Calculations with PBE in VASP provide the effective hole mass, volume per atom and density of the 9 crystals that contain lanthanum gathered in the table below. The column of mean atomic masses is derived from the formulae and does not depend on the calculations.

\begin{tabular}{lrrrrr}
\hline
crystal & structure & hole mass (mₑ) & volume per atom (Å³) & mean atomic mass (u) & density (g/cm³) \\
\hline
BaLa3Sb3S & P-6m2 & 0.32 & 40.09 & 118.9 & 4.93 \\
Cs2LaLuS4 & C2/m & 0.68 & 30.57 & 88.5 & 4.81 \\
NaLaHf2S6 & Amm2 & 0.74 & 24.72 & 71.1 & 4.78 \\
Na2LaLuS4 & C2/m & 0.67 & 23.88 & 61.0 & 4.24 \\
LaYScSbO6 & R3 & 4.08 & 15.01 & 49.1 & 5.43 \\
LaTaN2F2 & Cmc2\_1 & 1.74 & 14.99 & 64.3 & 7.12 \\
LaLu2SbO6 & R32 & 2.15 & 14.63 & 70.7 & 8.02 \\
KLaTi2O6 & Amm2 & 1.35 & 12.33 & 37.0 & 4.98 \\
LaFeO3 & R-3c & 0.61 & 12.30 & 48.6 & 6.56 \\
\hline
\end{tabular}

The volume per atom and the mean atomic mass tend to go together: where the volume per atom is larger, the mean atomic mass is mostly higher as well. A departure from this tendency is seen for Na2LaLuS4 and LaLu2SbO6. Of the two, Na2LaLuS4 has the larger volume per atom, 23.88 Å³ compared with 14.63 Å³, whereas its mean atomic mass, 61.0 u, is lower than the 70.7 u of LaLu2SbO6. Among these crystals the volume per atom is largest for BaLa3Sb3S, at 40.09 Å³, and smallest for LaFeO3, at 12.30 Å³. PBE usually gives volumes slightly larger than measured ones, and therefore densities that are slightly too low.